## Transverse speed of sound and density of crystals that contain phosphorus

This table lists the transverse speed of sound and density of 19 crystals that contain phosphorus, which I calculated with PBEsol in the unnamed code. The column with the mean atomic mass comes from the formulas, not from the calculations.

```json
[
  {"crystal": "Al4PN3", "structure": "P3m1", "mean atomic mass (u)": 22.6, "transverse speed of sound (km/s)": 5.0, "density (g/cm³)": 3.01},
  {"crystal": "AlP", "structure": "NiAs type", "mean atomic mass (u)": 29.0, "transverse speed of sound (km/s)": 4.1, "density (g/cm³)": 3.03},
  {"crystal": "InPO4", "structure": "I4_1/amd", "mean atomic mass (u)": 35.0, "transverse speed of sound (km/s)": 3.4, "density (g/cm³)": 5.24},
  {"crystal": "Zn2GaPN4", "structure": "I-4", "mean atomic mass (u)": 35.9, "transverse speed of sound (km/s)": 4.3, "density (g/cm³)": 5.65},
  {"crystal": "Al2AsP", "structure": "P-6m2", "mean atomic mass (u)": 40.0, "transverse speed of sound (km/s)": 3.4, "density (g/cm³)": 3.92},
  {"crystal": "Al6SbAsP4", "structure": "C222", "mean atomic mass (u)": 40.2, "transverse speed of sound (km/s)": 3.7, "density (g/cm³)": 3.02},
  {"crystal": "Ga6SbAsP4", "structure": "C222", "mean atomic mass (u)": 61.6, "transverse speed of sound (km/s)": 3.1, "density (g/cm³)": 4.70},
  {"crystal": "AlInAsP", "structure": "P3m1", "mean atomic mass (u)": 61.9, "transverse speed of sound (km/s)": 2.8, "density (g/cm³)": 4.28},
  {"crystal": "In2BAsP2", "structure": "Cm", "mean atomic mass (u)": 62.9, "transverse speed of sound (km/s)": 2.9, "density (g/cm³)": 5.06},
  {"crystal": "AlIn2AsP2", "structure": "Cm", "mean atomic mass (u)": 65.6, "transverse speed of sound (km/s)": 2.8, "density (g/cm³)": 4.46},
  {"crystal": "GaIn5P6", "structure": "P3m1", "mean atomic mass (u)": 69.1, "transverse speed of sound (km/s)": 2.7, "density (g/cm³)": 4.69},
  {"crystal": "Zn2Sn2SbP3", "structure": "C2", "mean atomic mass (u)": 72.9, "transverse speed of sound (km/s)": 2.7, "density (g/cm³)": 5.00},
  {"crystal": "In3AsP2", "structure": "I-4m2", "mean atomic mass (u)": 80.2, "transverse speed of sound (km/s)": 2.4, "density (g/cm³)": 5.07},
  {"crystal": "In6SbAsP4", "structure": "C222", "mean atomic mass (u)": 84.1, "transverse speed of sound (km/s)": 2.3, "density (g/cm³)": 5.13},
  {"crystal": "ZnSnSbP", "structure": "Cc", "mean atomic mass (u)": 84.2, "transverse speed of sound (km/s)": 2.4, "density (g/cm³)": 5.33},
  {"crystal": "In4SbP3", "structure": "P-43m", "mean atomic mass (u)": 84.2, "transverse speed of sound (km/s)": 2.3, "density (g/cm³)": 5.08},
  {"crystal": "AuP2", "structure": "P2_1/c", "mean atomic mass (u)": 86.3, "transverse speed of sound (km/s)": 2.2, "density (g/cm³)": 7.75},
  {"crystal": "TaP", "structure": "rock salt", "mean atomic mass (u)": 106.0, "transverse speed of sound (km/s)": 2.7, "density (g/cm³)": 11.17},
  {"crystal": "In4Sb3P", "structure": "P-43m", "mean atomic mass (u)": 106.9, "transverse speed of sound (km/s)": 2.0, "density (g/cm³)": 5.52}
]
```

Of all the crystals here, Al4PN3 has the highest transverse speed of sound (5.0 km/s) and In4Sb3P the lowest transverse speed of sound (2.0 km/s). As a rule, the transverse speed of sound is lower where the mean atomic mass is higher, though not in every case. This does not hold for TaP and In6SbAsP4: TaP has the higher mean atomic mass of the two, 106.0 u against 84.1 u, and still the higher transverse speed of sound, 2.7 km/s against 2.3 km/s. The transverse speed of sound falls at each step along Al6SbAsP4 3.7 km/s, Ga6SbAsP4 3.1 km/s, In6SbAsP4 2.3 km/s, where one element moves down its group. For the 6 crystals that contain aluminium, the transverse speed of sound averages 3.6 km/s, against 2.7 km/s for the remaining ones.